## Elastic constant C11 and bulk modulus across crystals of space group P4mm

We calculate the elastic constant C11 and bulk modulus of 10 crystals of space group P4mm with PBE, running CP2K, and collect the results in this table. The mean atomic mass does not come from the calculations. It follows directly from the formula. These calculations do not show whether all of these crystals can be made, and some exist only on paper.

| crystal | C11 (GPa) | bulk modulus (GPa) | mean atomic mass (u) |
|---|---|---|---|
| NiPtRu2 | 505.6 | 260.61 | 114.0 |
| ReMoO6 | 345.0 | 182.56 | 47.3 |
| NiPtSiGe | 172.8 | 148.05 | 88.6 |
| TiAlCoAg | 174.4 | 127.81 | 60.4 |
| Ba2TiPbO6 | 226.6 | 100.04 | 62.6 |
| La2AsClF2 | 121.2 | 68.12 | 71.0 |
| BaHfFe2Si2 | 167.7 | 61.43 | 80.6 |
| BaPd2AsP | 128.5 | 58.31 | 91.2 |
| BaCa2AsP | 54.6 | 27.67 | 64.7 |
| CsTlBrCl | 20.2 | 10.45 | 113.2 |

The bulk modulus ranges from 10.45 GPa for CsTlBrCl to 260.61 GPa for NiPtRu2. A higher bulk modulus generally goes with a higher elastic constant C11 in this table. NiPtSiGe breaks the pattern relative to Ba2TiPbO6. Its bulk modulus is higher (148.05 GPa against 100.04 GPa), while its elastic constant C11 is lower (172.8 GPa against 226.6 GPa). Averaged over the 3 crystals that contain arsenic, the bulk modulus comes to 51.37 GPa. The other crystals give a mean of 127.28 GPa.